Below are calculated values of surface energy and mean nearest-neighbour distance for 9 films with (11-20) faces. The calculations used MACE-MPA-0+D3(BJ) in MACE.

```
crystal         crystal structure    film  surface energy (J/m²)  mean nearest-neighbour distance (Å)
ZnSiO3(11-20)                 R3m   6.3 Å                  -0.03                                 1.74
LiTaO3(11-20)                 R3c   5.1 Å                   1.32                                 1.88
HfSiC2(11-20)                P3m1   5.0 Å                   1.89                                 1.93
Mg3ZnO4(11-20)               R-3m   7.5 Å                   2.38                                 2.05
BaHgO2(11-20)                R-3m   4.2 Å                   0.49                                 2.11
LaLuO3(11-20)                P3m1   3.8 Å                   1.31                                 2.15
ZnHgS2(11-20)                 R3m   7.9 Å                   0.42                                 2.36
GaAlAs2(11-20)               P3m1  10.1 Å                   0.81                                 2.44
In2AsP(11-20)                P3m1   4.3 Å                   0.60                                 2.53
```

These data show no clear trend of surface energy with mean nearest-neighbour distance. The surface energy ranges from -0.03 J/m² for ZnSiO3(11-20) to 2.38 J/m² for Mg3ZnO4(11-20).